The data cover 18 crystals that contain tungsten. Their mean nearest-neighbour distance, density and formation energy were computed in VASP 6.6.1 at the PBE level. The mean atomic mass follows directly from the formula of each crystal.

| crystal | structure | mean atomic mass (u) | mean nearest-neighbour distance (Å) | density (g/cm³) | formation energy (eV/atom) |
|---|---|---|---|---|---|
| TiWO5 | Cc | 45 | 1.82 | 6.271 | −2.470 |
| Cs2TiWCl6 | P-3m1 | 71 | 2.72 | 4.171 | −1.310 |
| Cr2WMoN4 | P3m1 | 55 | 2.09 | 9.938 | −0.412 |
| ZrWPBr | Pmm2 | 96 | 2.61 | 6.450 | −0.409 |
| WMo7N8 | P3m1 | 60 | 2.15 | 9.885 | −0.404 |
| NbW2CN2 | Cm | 83 | 2.05 | 12.253 | −0.387 |
| HfTa2WSi4 | Pm | 105 | 2.55 | 11.117 | −0.379 |
| TaW4Si9Ge | I4mm | 83 | 2.63 | 9.781 | −0.302 |
| W4Si7Ge | Pm | 84 | 2.61 | 10.004 | −0.273 |
| Cr2WMoN2 | P4mm | 69 | 2.05 | 10.595 | −0.212 |
| W5MoN6 | P-6m2 | 92 | 2.19 | 14.686 | −0.133 |
| BaWGe | P4/nmm | 131 | 2.85 | 7.388 | −0.126 |
| Al12W | Im-3 | 39 | 2.74 | 3.859 | −0.082 |
| NbWMo | P-3m1 | 124 | 2.78 | 12.451 | −0.076 |
| NbW7 | Im-3m | 172 | 2.77 | 17.530 | −0.040 |
| Ti2W3 | Fmmm | 129 | 2.74 | 13.068 | 0.010 |
| AlW4C3 | P6_3/mmc | 100 | 2.22 | 13.506 | 0.140 |
| W3GePb5 | Fmm2 | 184 | 2.82 | 13.889 | 0.879 |

The mean nearest-neighbour distance ranges from 1.82 Å for TiWO5 to 2.85 Å for BaWGe. Crystals with a higher mean atomic mass mostly have a larger mean nearest-neighbour distance as well. This is a tendency, and exceptions occur. W5MoN6 and Al12W form an exception. The mean atomic mass of W5MoN6 is 92 u, against 39 u for Al12W. The mean nearest-neighbour distance of W5MoN6 is 2.19 Å, which is smaller than the 2.74 Å of Al12W. The mean atomic mass is almost equal for NbW2CN2 (83 u) and W4Si7Ge (84 u). The mean nearest-neighbour distance is 2.05 Å for NbW2CN2 and 2.61 Å for W4Si7Ge.

Measured volumes are usually slightly smaller than those from PBE. The calculated densities are thus slightly too low.